Using VASP with r2SCAN, I calculated the minimum direct gap and effective electron mass of 17 crystals of two elements, as listed below. The geometries came from an earlier relaxation with PBE. The mean atomic mass was not a result of the calculations but followed from the formula.

| crystal | structure | minimum direct gap (eV) | electron mass (mₑ) | mean atomic mass (u) |
|---|---|---|---|---|
| SiO2 | P3_121 | 6.5 | 0.494 | 20.03 |
| SiO2 | Cc | 6.2 | 0.554 | 20.03 |
| SiO2 | C2 | 6.4 | 0.580 | 20.03 |
| Si3N4 | P31c | 5.3 | 0.694 | 20.04 |
| Al2O3 | R-3c | 6.8 | 0.382 | 20.39 |
| TiO2 | C2/m | 3.3 | 2.117 | 26.62 |
| Sc2O3 | Ia-3 | 4.4 | 1.150 | 27.58 |
| ZnF2 | rutile | 4.2 | 0.447 | 34.46 |
| GeO2 | Cc | 4.0 | 0.488 | 34.88 |
| Ga2O3 | C2/m | 2.6 | 0.242 | 37.49 |
| ZrO2 | P4_2/nmc | 4.7 | 0.845 | 41.07 |
| SnO2 | Cc | 2.6 | 0.488 | 50.24 |
| SrO | rock salt | 3.9 | 0.518 | 51.81 |
| RuS2 | Pa-3 | 1.0 | 0.357 | 55.06 |
| Ta2O5 | Cm | 3.5 | 2.282 | 63.13 |
| GeSe2 | Fdd2 | 1.9 | 0.321 | 76.86 |
| WSe3 | P4/ncc | 0.7 | 0.692 | 105.19 |

In terms of effective electron mass, Ta2O5 was at the top with 2.282 mₑ and Ga2O3 at the bottom with 0.242 mₑ. Plotting the minimum direct gap against the effective electron mass for these crystals gave no clear pattern. A close pair in effective electron mass was SiO2 (P3_121) and SnO2, at 0.494 mₑ and 0.488 mₑ. Their minimum direct gap was not close at all: 6.5 eV and 2.6 eV.